### Table of effective hole mass, volume per atom and density for crystals of two elements

The table lists the effective hole mass, volume per atom and density of 7 crystals of two elements. All values were calculated with RPBE+D3 in GPAW.

```
crystal             hole mass (mₑ)  volume per atom (Å³)  density (g/cm³)
B6Sb (R-3m)                  0.522                10.357              4.3
CdS (zinc blende)            0.325                25.399              4.7
CdTe (wurtzite)              0.206                35.309              5.6
BP (zinc blende)             0.280                11.722              3.0
CdTe (zinc blende)           0.170                35.338              5.6
GaP (zinc blende)            0.207                21.060              4.0
InP (zinc blende)            0.127                26.101              4.6
```

- Crystals with a larger volume per atom mostly have a smaller effective hole mass.
- The tendency does not hold for CdS and BP. The volume per atom of CdS is larger (25.399 Å³, against 11.722 Å³ for BP). Its effective hole mass is larger (0.325 mₑ, against 0.280 mₑ).
- The effective hole mass is largest for B6Sb (0.522 mₑ) and smallest for InP (0.127 mₑ).